### Bulk modulus, formation energy and lattice parameter a for a set of crystals of space group R-3c that contain tin

This table records the bulk modulus, formation energy and lattice parameter a calculated for 8 crystals of space group R-3c that contain tin. The unnamed code was used with PBEsol throughout.

```
crystal,bulk modulus (GPa),formation energy (eV/atom),a (Å)
CuAg2Sn3,81,0.001,7.41
AgAu2Sn3,85,-0.149,7.50
Cu2AgSn3,86,-0.019,7.29
CuAu2Sn3,91,-0.157,7.43
Au2PdSn3,100,-0.330,7.28
NiAu2Sn3,102,-0.204,7.25
CuPd2Sn3,113,-0.388,7.09
Ni2CuSn3,118,-0.226,6.90
```

The calculated lattice parameter a was largest for AgAu2Sn3 (7.50 Å) and smallest for Ni2CuSn3 (6.90 Å). Crystals with a higher bulk modulus mostly had a smaller lattice parameter a.

AgAu2Sn3 and CuAg2Sn3 went against this. With a bulk modulus of 85 GPa, AgAu2Sn3 exceeded CuAg2Sn3, at 81 GPa, yet the lattice parameter a of AgAu2Sn3 was 7.50 Å and thus larger than the 7.41 Å of CuAg2Sn3. A mean lattice parameter a of 7.40 Å was found for the 3 crystals that contain silver, compared with 7.19 Å for the remaining ones.